Calculated band gap, electron affinity and mean nearest-neighbour distance for films with (11-20) faces

Below are 14 films with (11-20) faces with their band gap, electron affinity and mean nearest-neighbour distance, all computed at the WC level using SIESTA 5.4.2.

| crystal | crystal structure | film | band gap (eV) | electron affinity (eV) | mean nearest-neighbour distance (Å) |
|---|---|---|---|---|---|
| Si7C(11-20) | P3m1 | 7.3 Å | 0.41 | 4.41 | 2.1616 |
| CsBiF6(11-20) | – | 8 Å, F at the surface | 2.60 | 6.70 | 2.1734 |
| ZnSnTeC(11-20) | R3m | 7.6 Å | 0.55 | 4.34 | 2.1992 |
| CsBiBrF5(11-20) | – | 8 Å, Br at the surface | 1.32 | 6.05 | 2.2529 |
| LaOF(11-20) | R-3m | 4.0 Å | 4.25 | 0.61 | 2.2893 |
| CdZnS2(11-20) | R3m | 4.0 Å | 2.69 | 3.33 | 2.3209 |
| Zn2TeS(11-20) | R3m | 6.1 Å | 1.85 | 3.69 | 2.3864 |
| GaInAsP(11-20) | R3m | 8.1 Å | 1.21 | 3.82 | 2.4506 |
| CaHgI2F2(11-20) | R-3m | 5.9 Å | 2.00 | 3.72 | 2.4566 |
| In2SbAs(11-20) | R3m | 4.4 Å | 1.35 | 3.56 | 2.6714 |
| AgInTe2(11-20) | R3m | 4.7 Å | 1.57 | 3.86 | 2.7403 |
| SrCuSb(11-20) | P6_3/mmc | 8.9 Å | 0.96 | 2.54 | 2.7546 |
| BaAgAs(11-20) | P6_3/mmc | 9.1 Å | 0.57 | 2.58 | 2.8013 |
| K4NaCl5(11-20) | R-3m | 4.4 Å | 5.20 | 0.60 | 2.8654 |

As the mean nearest-neighbour distance rises, the electron affinity mostly drops, though not in every case. Compare AgInTe2(11-20) and LaOF(11-20): AgInTe2(11-20) has the larger mean nearest-neighbour distance, 2.7403 Å against 2.2893 Å, yet its electron affinity of 3.86 eV is larger than the 0.61 eV found for LaOF(11-20). The largest electron affinity in the table belongs to CsBiF6(11-20) (6.70 eV), the smallest to K4NaCl5(11-20) (0.60 eV).